The table below lists the gap between filled and empty levels and maximum atomic spin moment of 9 point defects in crystals that contain sodium, which I calculated with SCAN in VASP. Before these calculations, all structures had been relaxed with PBEsol.

```
crystal    crystal structure                                                             defect  gap between filled and empty levels (eV)  max. spin moment of an atom (μB)
NaSbO3                   R-3                                       Na vacancy, cell of 39 atoms                                       0.0                               0.1
Na6ICl5                 Cmmm                         Na vacancy (site 1 of 4), cell of 23 atoms                                       0.0                               0.2
Na2PdC2                P-3m1  B-doped, −2% biaxial strain in the (0001) plane, cell of 30 atoms                                       0.0                               0.3
NaAuO2                  Cmcm                                       Au vacancy, cell of 31 atoms                                       0.0                               0.4
Na4BrCl3               Pm-3m                                         Te-doped, cell of 32 atoms                                       0.0                               0.5
NaLiNb2O6                 R3                  Li-on-Nb antisite (site 1 of 2), cell of 40 atoms                                       0.0                               0.7
K3NaS2O8               P-3m1                                        S vacancy, cell of 27 atoms                                       2.2                               1.4
NaCrO2                  R-3m                                          S-doped, cell of 28 atoms                                       2.5                               2.9
NaFeO2                  C2/m                                       Na vacancy, cell of 31 atoms                                       0.7                               4.1
```

The data show a positive link between gap between filled and empty levels and maximum atomic spin moment, although some crystals may not follow it. One exception is the S vacancy in K3NaS2O8: its gap between filled and empty levels is larger than that of the Na vacancy in NaFeO2 (2.2 eV against 0.7 eV), yet its maximum atomic spin moment is smaller (1.4 μB against 4.1 μB). I split the table into the 6 crystals that contain oxygen and the remainder. The mean maximum atomic spin moment is 1.6 μB in the first group and 0.3 μB in the second. No crystal in the table exceeds the Na vacancy in NaFeO2 in maximum atomic spin moment (4.1 μB), and none falls below the Na vacancy in NaSbO3 (0.1 μB).